The Poisson's ratio, maximum zone-centre phonon frequency without LO shift and shear modulus of 14 crystals that contain tungsten were computed with PET-OMAD-S. UPET was used for all runs, and the table shows the results.

```json
[
  {"crystal": "TaW2Mo (Cmm2)", "Poisson's ratio": 0.337, "max. phonon at Γ, no LO shift (cm⁻¹)": 227, "shear modulus (GPa)": 93.2},
  {"crystal": "TaNbW2 (P4/mmm)", "Poisson's ratio": 0.377, "max. phonon at Γ, no LO shift (cm⁻¹)": 239, "shear modulus (GPa)": 60.2},
  {"crystal": "Ti2W5 (Fmmm)", "Poisson's ratio": 0.348, "max. phonon at Γ, no LO shift (cm⁻¹)": 243, "shear modulus (GPa)": 76.1},
  {"crystal": "NbWMo2 (P2/m)", "Poisson's ratio": 0.340, "max. phonon at Γ, no LO shift (cm⁻¹)": 250, "shear modulus (GPa)": 86.9},
  {"crystal": "HfWSi2 (P4/mmm)", "Poisson's ratio": 0.419, "max. phonon at Γ, no LO shift (cm⁻¹)": 325, "shear modulus (GPa)": 29.3},
  {"crystal": "AlWMo2 (P4_2/mmc)", "Poisson's ratio": 0.262, "max. phonon at Γ, no LO shift (cm⁻¹)": 350, "shear modulus (GPa)": 133.4},
  {"crystal": "Zr3WSi5Ge3 (P2)", "Poisson's ratio": 0.219, "max. phonon at Γ, no LO shift (cm⁻¹)": 381, "shear modulus (GPa)": 94.6},
  {"crystal": "ZrTaWSi6 (P2)", "Poisson's ratio": 0.217, "max. phonon at Γ, no LO shift (cm⁻¹)": 397, "shear modulus (GPa)": 117.8},
  {"crystal": "TaW2Si6 (Fmmm)", "Poisson's ratio": 0.198, "max. phonon at Γ, no LO shift (cm⁻¹)": 402, "shear modulus (GPa)": 151.8},
  {"crystal": "PtW2Si3 (Cm)", "Poisson's ratio": 0.354, "max. phonon at Γ, no LO shift (cm⁻¹)": 407, "shear modulus (GPa)": 72.6},
  {"crystal": "VW3Si8 (P2/m)", "Poisson's ratio": 0.189, "max. phonon at Γ, no LO shift (cm⁻¹)": 423, "shear modulus (GPa)": 161.6},
  {"crystal": "VWSi4 (C2/m)", "Poisson's ratio": 0.188, "max. phonon at Γ, no LO shift (cm⁻¹)": 424, "shear modulus (GPa)": 153.6},
  {"crystal": "Ta3VW2N6 (Pmm2)", "Poisson's ratio": 0.255, "max. phonon at Γ, no LO shift (cm⁻¹)": 634, "shear modulus (GPa)": 196.1},
  {"crystal": "WSb2O6 (Aea2)", "Poisson's ratio": 0.286, "max. phonon at Γ, no LO shift (cm⁻¹)": 982, "shear modulus (GPa)": 37.2}
]
```

The highest shear modulus belongs to Ta3VW2N6, at 196.1 GPa. The lowest belongs to HfWSi2, at 29.3 GPa. As a tendency, the shear modulus is lower in crystals whose Poisson's ratio is higher. Compare Ti2W5 with WSb2O6. The Poisson's ratio is 0.348 for Ti2W5 and 0.286 for WSb2O6. The shear modulus is 76.1 GPa for Ti2W5 and 37.2 GPa for WSb2O6, so it is higher for the crystal with the higher Poisson's ratio. The 3 crystals that contain vanadium have a mean shear modulus of 170.4 GPa. The others have a mean of 86.6 GPa.